### Computed Fermi velocity, formation energy and volume per atom for crystals that contain bismuth

The table below gives calculated values of the Fermi velocity, formation energy and volume per atom for 6 crystals that contain bismuth. All calculations used r2SCAN+rVV10 as implemented in VASP.

\begin{tabular}{lrrrr}
\hline
crystal & structure & mean Fermi velocity (×10⁵ m/s) & formation energy (eV/atom) & volume per atom (Å³) \\
\hline
NiBi & NiAs type & 6.3 & 0.0013 & 19.054 \\
MgHfBi2 & R-3m & 5.6 & -0.1442 & 27.096 \\
In2BiSb & P4mm & 6.1 & -0.0266 & 29.756 \\
SnBiBr & P3m1 & 8.1 & -0.2192 & 30.028 \\
LaPbBi2 & P4/mmm & 6.6 & -0.6218 & 30.817 \\
BiSb & P4/mmm & 14.5 & 0.0878 & 31.771 \\
\hline
\end{tabular}

Crystals with a larger volume per atom tend to have a higher Fermi velocity as well. Exceptions do occur. MgHfBi2 has a larger volume per atom than NiBi (27.096 Å³ against 19.054 Å³), yet its Fermi velocity is lower (5.6 ×10⁵ m/s against 6.3 ×10⁵ m/s).